The densities of states near the Fermi level of 10 crystals that contain selenium were obtained from PBE calculations run in GPAW 26.7.0, and the results are tabulated here. Before these calculations, all structures had been relaxed with r2SCAN+D3(BJ). The mean atomic mass in the table was not a result of the calculations but followed from the formula.

```
crystal     structure  mean atomic mass (u)  DOS within 0.2 eV of the Fermi level (states/eV per atom)
TiSnSe3S         P3m1                    73                                                      0.108
ReMoSe2S2       P-6m2                    84                                                      0.476
TaWSe2S2        P-6m2                    98                                                      0.432
TaNbTe2Se2       P3m1                   114                                                      0.931
TaMoTe2Se2       P3m1                   115                                                      0.500
TaWTe2Se2       P-6m2                   130                                                      0.719
TaWTe2Se2        P3m1                   130                                                      0.504
ReWTe2Se2       P-6m2                   131                                                      0.500
HfPtTe2Se2       P2/m                   131                                                      0.210
PtTeSe           P3m1                   134                                                      0.328
```

Within this table, no clear connection was found between the density of states near the Fermi level of a crystal and its mean atomic mass.